**Lattice parameter a and transverse speed of sound of crystals with the fcc structure, calculated values**

Using UPET 0.3.1 with PET-OMat-S, the lattice parameter a and transverse speed of sound were calculated for 12 crystals with the fcc structure, and the results are collected below.

| crystal | a (Å) | transverse speed of sound (km/s) |
|---|---|---|
| Ru | 3.810 | 3.69 |
| Rh | 3.830 | 3.41 |
| Tc | 3.869 | 3.35 |
| Al | 4.035 | 3.14 |
| Ir | 3.872 | 3.12 |
| Mg | 4.505 | 2.62 |
| Sc | 4.620 | 2.60 |
| Zr | 4.527 | 2.04 |
| Y | 5.057 | 1.90 |
| Pd | 3.943 | 1.77 |
| Hf | 4.475 | 1.72 |
| La | 5.273 | 1.32 |

In terms of transverse speed of sound, Ru (3.69 km/s) and La (1.32 km/s) mark the two ends of the range. In general, the transverse speed of sound is lower where the lattice parameter a is larger, although the trend is not strict. The tendency does not hold for Mg compared with Pd. Although the lattice parameter a of Mg is larger, 4.505 Å as opposed to 3.943 Å, its transverse speed of sound of 2.62 km/s is higher than the 1.77 km/s of Pd.